### Substitution energy and change in volume per atom in a set of point defects in crystals that contain bismuth

The values in the following table are substitution energy and change in volume per atom for 7 point defects in crystals that contain bismuth, all computed with PET-MAD-S 1.6 in UPET 0.3.1.

| crystal | crystal structure | defect | substitution energy (eV) | change in volume (%) |
|---|---|---|---|---|
| InBiO3 | R3c | Tl-doped, cell of 40 atoms | 2.642 | 0.8 |
| Mg3Bi2 | P-3m1 | Cu-doped, cell of 30 atoms | 2.085 | -1.4 |
| BaBiO3 | R-3 | Se-doped, cell of 30 atoms | 1.092 | -1.9 |
| In2Ag3BiO6 | C2/m | Sn-doped, cell of 36 atoms | 0.071 | 0.2 |
| Th2Sn3Bi3 | R-3m | Pb-doped, cell of 32 atoms | -0.011 | 0.9 |
| Bi2TeO2 | I4/mmm | Pb-doped, cell of 25 atoms | -0.186 | 1.0 |
| RuBiO3 | R3c | Pb-doped, cell of 30 atoms | -0.204 | 0.9 |

There is a tendency for the substitution energy to go down as the change in volume per atom goes up, with some exceptions. Compare Tl-doped InBiO3 and Se-doped BaBiO3: change in volume per atom 0.8 % and -1.9 %, substitution energy 2.642 eV and 1.092 eV. Here the crystal with the larger change in volume per atom has the higher substitution energy, against the trend. The change in volume per atom is largest for Pb-doped Bi2TeO2, with 1.0 %, and smallest for Se-doped BaBiO3, with -1.9 %.